Calculations with r2SCAN, performed in GPAW, provide the elastic constant C11, Poisson's ratio, shear modulus and elastic constant C33 of the 10 crystals of three elements shown below.

| crystal | structure | C11 (GPa) | Poisson's ratio | shear modulus (GPa) | C33 (GPa) |
|---|---|---|---|---|---|
| Cs4SeS | R-3m | 21.02 | 0.34 | 5 | 19.9 |
| CdHgS2 | P4/mmm | 119.51 | 0.35 | 27 | 111.0 |
| Cd3Se2S | I-4m2 | 82.26 | 0.37 | 16 | 66.6 |
| NaLiS | P6_3/mmc | 88.55 | 0.21 | 25 | 34.6 |
| Al3SbP2 | P3m1 | 139.40 | 0.26 | 43 | 154.8 |
| Ga2TeSe2 | I4_1md | 60.98 | 0.21 | 19 | 45.0 |
| Ga3SbAs2 | P3m1 | 123.48 | 0.24 | 40 | 135.2 |
| ZnGeAs2 | I-42d | 112.08 | 0.24 | 45 | 111.4 |
| GaAlSb2 | R3m | 105.73 | 0.25 | 34 | 112.1 |
| HgCdTe2 | P6_3mc | 60.73 | 0.34 | 14 | 68.5 |

There is a general tendency for the shear modulus to be higher when the elastic constant C11 is higher. The tendency does not hold for Ga3SbAs2 and ZnGeAs2: Ga3SbAs2 has the higher elastic constant C11 of the two, 123.48 GPa against 112.08 GPa, but its shear modulus, 40 GPa, is lower than that of ZnGeAs2, 45 GPa. For the 3 crystals that contain selenium, the mean shear modulus comes to 13 GPa, whereas the other crystals average 33 GPa. Values of the shear modulus extend from 45 GPa in the case of ZnGeAs2 to 5 GPa in the case of Cs4SeS.